### Volume per atom and density of crystals of space group I4/m

This entry lists 14 crystals of space group I4/m together with their volume per atom and density, which I obtained from PET-OMat-S calculations in UPET. The mean atomic mass is not a result of the calculations. It follows directly from the formula.

| crystal | volume per atom (Å³) | mean atomic mass (u) | density (g/cm³) |
|---|---|---|---|
| In6TeSe2S12 | 26.8 | 64.7 | 4.01 |
| In2TeS4 | 28.2 | 69.4 | 4.08 |
| Sr2CaReS6 | 23.8 | 59.4 | 4.14 |
| Sc4AlN5 | 11.0 | 27.7 | 4.18 |
| Sc4GaN5 | 11.3 | 32.0 | 4.71 |
| Sc4InN5 | 11.8 | 36.5 | 5.12 |
| Ti5Se4 | 18.4 | 61.7 | 5.57 |
| Al4W | 15.4 | 58.4 | 6.30 |
| Sr2HfRuO6 | 13.1 | 55.1 | 6.96 |
| Sr2PdIrO6 | 13.3 | 57.0 | 7.11 |
| Fe4Co | 11.5 | 56.5 | 8.13 |
| ScAg4 | 18.2 | 95.3 | 8.69 |
| WMo4 | 15.9 | 113.5 | 11.88 |
| VAu4 | 17.1 | 167.8 | 16.26 |

As a rule, a larger volume per atom goes with a higher mean atomic mass in this table. In6TeSe2S12 does not fit this: its volume per atom is larger than that of VAu4 (26.8 Å³ against 17.1 Å³), yet its mean atomic mass is lower (64.7 u against 167.8 u).